# Calculated effective electron mass and band gap of crystals that contain oxygen

The table below lists the effective electron mass and band gap of 10 crystals that contain oxygen, as they were calculated with PBEsol in GPAW 26.7.0.

| crystal | structure | electron mass (mₑ) | band gap (eV) |
|---|---|---|---|
| YGa2InO6 | R3 | 0.26 | 2.41 |
| Ca2HfSnO6 | Pmm2 | 0.38 | 3.24 |
| MgV2O6 | C2/m | 2.66 | 2.51 |
| Ba4ZrTi2SnO12 | Pmm2 | 2.27 | 2.71 |
| Sc3InO6 | Pc | 0.58 | 3.76 |
| NaTlO2 | R-3m | 0.23 | 0.70 |
| ZrHfO4 | R-3m | 0.81 | 3.42 |
| SiO2 | Pccn | 0.51 | 5.59 |
| BaAlBO3F2 | P-62c | 0.45 | 6.29 |
| Ba3MgNb2O9 | P-3m1 | 0.72 | 2.83 |

Among the crystals of the table, BaAlBO3F2 had the largest band gap, at 6.29 eV, and NaTlO2 the smallest, at 0.70 eV. The effective electron mass and the band gap did not show any clear connection here.